Every value in the table below is a calculated one: SIESTA 5.4.2 was used with LDA to obtain the band gap and effective electron mass of 8 crystals that contain barium. Before these calculations, the structures had been relaxed with another method, PBEsol.

| crystal | structure | band gap (eV) | electron mass (mₑ) |
|---|---|---|---|
| BaSrSnO4 | Cmc2_1 | 2.608 | 0.399 |
| BaF2 | Pnma | 6.883 | 0.450 |
| BaCaHf2O6 | P4/mmm | 3.473 | 0.455 |
| Ba2CaZr3O9 | Cmmm | 3.061 | 0.476 |
| Ba3ZrTi2O9 | P4/mmm | 1.722 | 0.603 |
| BaZr2PbO6 | Pmm2 | 3.223 | 0.649 |
| BaSc2HfO6 | Pmc2_1 | 3.423 | 1.299 |
| BaSc2ZrO6 | Pmc2_1 | 3.172 | 1.387 |

The band gap is largest for BaF2 (6.883 eV) and smallest for Ba3ZrTi2O9 (1.722 eV). In this table the band gap and the effective electron mass show no clear relation to each other. Averaged over the 4 crystals that contain zirconium, the band gap is 2.795 eV. For the remaining crystals the average is 4.097 eV.